We calculated the elastic constant C12, minimum direct gap and elastic constant C13 of 12 crystals that contain tellurium with LDA. The calculations used CP2K 2026.2. The table gives the results.

```json
[
  {"crystal": "Zn2GeTe3 (P3m1)", "C12 (GPa)": 63.2, "minimum direct gap (eV)": 1.03, "C13 (GPa)": 31},
  {"crystal": "Zn2TeSe (R3m)", "C12 (GPa)": 41.9, "minimum direct gap (eV)": 0.48, "C13 (GPa)": 37},
  {"crystal": "Mo4Te7Se (P3m1)", "C12 (GPa)": 37.3, "minimum direct gap (eV)": 0.65, "C13 (GPa)": 14},
  {"crystal": "Cd4HgTe5 (R3m)", "C12 (GPa)": 35.4, "minimum direct gap (eV)": 0.27, "C13 (GPa)": 31},
  {"crystal": "NaAlTe2 (I4/mcm)", "C12 (GPa)": 32.1, "minimum direct gap (eV)": 1.17, "C13 (GPa)": 12},
  {"crystal": "NaInTe2 (I4/mcm)", "C12 (GPa)": 31.8, "minimum direct gap (eV)": 0.60, "C13 (GPa)": 12},
  {"crystal": "Bi2Te2Se (R3m)", "C12 (GPa)": 24.1, "minimum direct gap (eV)": 0.24, "C13 (GPa)": 32},
  {"crystal": "ZnPbTe2 (P3m1)", "C12 (GPa)": 24.1, "minimum direct gap (eV)": 1.14, "C13 (GPa)": 20},
  {"crystal": "GeSnTeSe (R3m)", "C12 (GPa)": 23.3, "minimum direct gap (eV)": 0.27, "C13 (GPa)": 30},
  {"crystal": "Al2TeSe (P6_3mc)", "C12 (GPa)": 22.3, "minimum direct gap (eV)": 1.22, "C13 (GPa)": 10},
  {"crystal": "Ge2SnTe3 (P3m1)", "C12 (GPa)": 19.8, "minimum direct gap (eV)": 0.50, "C13 (GPa)": 26},
  {"crystal": "In2Te5 (I4/m)", "C12 (GPa)": 6.7, "minimum direct gap (eV)": 0.83, "C13 (GPa)": 11}
]
```

The elastic constant C13 is highest for Zn2TeSe, at 37 GPa, and lowest for Al2TeSe, at 10 GPa. A trend links the two properties. When the elastic constant C13 is higher, the minimum direct gap is usually smaller. Zn2GeTe3 and NaInTe2 go against this trend. The elastic constant C13 of Zn2GeTe3 is higher (31 GPa against 12 GPa). Yet its minimum direct gap is larger: 1.03 eV against 0.60 eV. Another exception involves ZnPbTe2 and In2Te5. ZnPbTe2 has the higher elastic constant C13, with 20 GPa compared with 11 GPa for In2Te5. Even so, its minimum direct gap of 1.14 eV is larger than the 0.83 eV of In2Te5. The 3 crystals that contain zinc have a mean elastic constant C13 of 29 GPa. The others have a mean of 20 GPa.